Below are 10 films that contain selenium. For each, the table gives electron affinity and minimum direct gap, calculated with HSE06@PBE in GPAW 26.7.0. Each crystal structure was first relaxed with r2SCAN, then used in these calculations.

| crystal | crystal structure | film | electron affinity (eV) | minimum direct gap (eV) |
|---|---|---|---|---|
| BaSe2(010) | C2/c | 12.0 Å | 3.0 | 1.6 |
| Cd3SeS2(010) | Imm2 | 18.8 Å | 4.4 | 1.9 |
| CdSe(110) | zinc blende | 6.5 Å | 4.0 | 2.2 |
| ZnSe(10-10) | P6_3mc | 10.4 Å | 3.8 | 2.4 |
| ZnCdSe2(010) | Pmc2_1 | 7.2 Å | 3.8 | 2.4 |
| Cd5Se2S3(010) | Cm | 4.2 Å | 3.6 | 2.9 |
| Zn2CdSeS2(11-20) | P3m1 | 5.9 Å | 3.6 | 3.0 |
| Na4SeS(101) | P4/mmm | 7.7 Å | 1.6 | 3.1 |
| Zn3Te2Se(11-20) | P3m1 | 4.3 Å | 2.8 | 3.3 |
| Sr2SeS(110) | P4/mmm | 12.4 Å | 1.8 | 3.4 |

Electron affinity and minimum direct gap tend to move in opposite directions. Where the electron affinity is larger, the minimum direct gap is mostly smaller. Take ZnSe(10-10) and BaSe2(010). ZnSe(10-10) has the larger electron affinity, 3.8 eV against 3.0 eV. But its minimum direct gap is larger, 2.4 eV against 1.6 eV. A mean electron affinity of 3.9 eV holds for the 5 crystals that contain cadmium. The remaining crystals average 2.6 eV. Electron affinity spans from 1.6 eV for Na4SeS(101) to 4.4 eV for Cd3SeS2(010). So Cd3SeS2(010) has the largest electron affinity and Na4SeS(101) the smallest electron affinity.